The data set covers 15 films that contain cobalt. For each crystal it gives maximum atomic spin moment and mean nearest-neighbour distance, calculated with PBEsol using VASP.

```
crystal         crystal structure                     film  max. spin moment of an atom (μB)  mean nearest-neighbour distance (Å)
InFeCo2(110)              Heusler                    6.2 Å                              2.79                               2.4716
Fe3Co2(010)                  Fmmm                    3.9 Å                              2.65                               2.3506
ZnCo(11-20)               WC type                    5.1 Å                              1.59                               2.3604
CoRu(11-20)                  R-3m                    6.5 Å                              1.51                               2.4497
CoPdO2(11-20)                R-3m                    8.4 Å                              1.44                               1.8823
CoNiRu(010)                  Pmm2                   12.5 Å                              1.62                               2.4311
TiTaAl3Co(010)               Amm2                    3.8 Å                              0.00                               2.4780
NaCoO2(010)                  Pmmn                    6.5 Å                              1.59                               1.9887
Al3Co(11-20)                 R-3m                    5.6 Å                              0.97                               2.4547
Fe2CoPd(110)               P4/mmm                    5.7 Å                              2.97                               2.4289
AlCoRu(001)                  Cmcm                    8.5 Å                              1.58                               2.4110
CoNi(110)                  P4/mmm                   10.3 Å                              1.89                               2.3859
Co2Ag(110)                 I4/mmm                    5.7 Å                              1.81                               2.4091
Ta2CoO6(001)             P4_2/mnm                   18.0 Å                              2.54                               1.9352
Co4Rh3Ru2(001)                  –  12 Å, Ru at the surface                              1.71                               2.4962
```

In this table, mean nearest-neighbour distance and maximum atomic spin moment show no clear relation. The mean nearest-neighbour distance ranges from 1.8823 Å for CoPdO2(11-20) to 2.4962 Å for Co4Rh3Ru2(001).